Here are formation energy, density and shear modulus for 9 crystals that contain lutetium. The calculations used SevenNet-l3i5 and were carried out in SevenNet. The mean atomic mass is derived from the formula, not from the calculations.

| crystal | formation energy (eV/atom) | mean atomic mass (u) | density (g/cm³) | shear modulus (GPa) |
|---|---|---|---|---|
| LuSc2AlO6 (R3) | −3.3879 | 38.8 | 5.65 | 79.6 |
| LuScTi2O7 (C2/c) | −3.3415 | 38.9 | 4.64 | 44.1 |
| LuAlIn2O6 (R3) | −2.3956 | 52.8 | 7.29 | 70.4 |
| LaLu3Zr4O14 (R-3m) | −3.4084 | 56.9 | 7.03 | 82.5 |
| LaLuY2O6 (Pm) | −3.4859 | 58.8 | 6.81 | 39.7 |
| Lu2Sn2O7 (C2/m) | −2.4904 | 63.6 | 6.69 | 36.2 |
| LuZrPt4 (C2/m) | −1.0752 | 174.4 | 15.89 | 48.6 |
| LuZrAu2Pt2 (Cm) | −0.9716 | 175.0 | 15.22 | 42.6 |
| DyLuPt2Bi2 (P-4m2) | −1.0218 | 190.9 | 12.60 | 29.5 |

- The shear modulus ranges from 29.5 GPa for DyLuPt2Bi2 to 82.5 GPa for LaLu3Zr4O14.
- The mean atomic masses mostly run against the shear moduli. A crystal with a higher shear modulus usually has a lower mean atomic mass.
- LaLu3Zr4O14 and LuScTi2O7 are one exception to this. The shear modulus of LaLu3Zr4O14 is higher (82.5 GPa against 44.1 GPa). Its mean atomic mass is higher (56.9 u against 38.9 u).
- A further case runs against the tendency. For LuZrPt4, the shear modulus is 48.6 GPa, and for LaLuY2O6 it is 39.7 GPa. The mean atomic mass of LuZrPt4 is higher, at 174.4 u compared to 58.8 u for LaLuY2O6.
- The mean shear modulus is 58.8 GPa for the 6 crystals that contain oxygen. For the remaining crystals it is 40.2 GPa.